**Calculated values of distance to the site's neighbours and maximum gap near the Fermi level for point defects in crystals that contain selenium**

Calculations with PBEsol, carried out in VASP, gave the distance to the site's neighbours and maximum gap near the Fermi level of 15 point defects in crystals that contain selenium shown in the table.

| crystal | crystal structure | defect | mean distance to neighbours (Å) | max. gap near the Fermi level (eV) |
|---|---|---|---|---|
| MoSe2 | – | As-doped, sheet, cell of 36 atoms | 2.5558 | 1.53 |
| Bi2Sb2Te3Se3 | – | Br-doped, sheet, cell of 20 atoms | 3.2104 | 0.37 |
| BeCd2HgSe4 | Pmm2 | P-doped, cell of 32 atoms | 2.3379 | 0.43 |
| CuSeCN | R3m | P-doped, cell of 32 atoms | 1.7334 | 1.69 |
| ZrSe2 | – | 12.5% P, sheet | 2.5480 | 0.20 |
| K2CdSe2O6 | R-3m | 25% Sr | 2.8655 | 3.13 |
| Pb5Se2S3 | R-3m | 20% Ag | 2.7164 | 0.39 |
| GeSeS | Cc | 25% Sb | 2.7137 | 0.21 |
| GeSnTeSe | R3m | S-doped, cell of 28 atoms | 2.5179 | 0.30 |
| Zn2SeS | P-4m2 | P-doped, +2% biaxial strain in the (001) plane, cell of 32 atoms | 2.2980 | 1.44 |
| MgHgTeSe | Pmm2 | 25% P | 2.4871 | 0.37 |
| As2Se3 | – | 8.33% I, sheet | 2.7916 | 0.51 |
| Zn4Se3S | Cm | 8.33% As | 2.3931 | 1.23 |
| Cd2TeSe | P3m1 | Sb-doped, cell of 36 atoms | 2.7311 | 0.25 |
| Cd2SeS | P-4m2 | As-doped, cell of 24 atoms | 2.5902 | 0.34 |

No clear relation between the maximum gap near the Fermi level and the distance to the site's neighbours was found in this table. The largest maximum gap near the Fermi level in the set belonged to K2CdSe2O6 with 25% Sr, at 3.13 eV, while ZrSe2 with 12.5% P had the smallest maximum gap near the Fermi level, at 0.20 eV.